Crystals of three elements, calculated minimum direct gaps

In the table below, 10 crystals of three elements are listed together with their minimum direct gaps, which were calculated with TPSS using VASP. Relaxation of the crystal structures had been carried out with PBE in advance. The mean atomic mass is included for reference. It is obtained from the formula, not from the calculations.

| crystal | structure | minimum direct gap (eV) | mean atomic mass (u) |
|---|---|---|---|
| Sc5Al3N8 | Pm | 0.49 | 26.11 |
| Ge2SnTe3 | Cm | 0.54 | 107.80 |
| LiBiO3 | R-3c | 0.70 | 52.78 |
| Hf2Si3C5 | P3m1 | 1.14 | 50.13 |
| ScInN2 | C2/m | 1.27 | 46.95 |
| BaTiO3 | cubic perovskite | 1.96 | 46.64 |
| Mg4ZrN4 | P-43m | 2.78 | 27.16 |
| ZnTl2I4 | P2_1 | 3.17 | 140.25 |
| Zr3HfO8 | I-42m | 4.36 | 48.35 |
| Li2BrCl | P4/mmm | 5.69 | 32.31 |

Within this table, the minimum direct gap gives no clear indication of the mean atomic mass. Li2BrCl is found to have the largest minimum direct gap in the table (5.69 eV), while Sc5Al3N8 has the smallest (0.49 eV).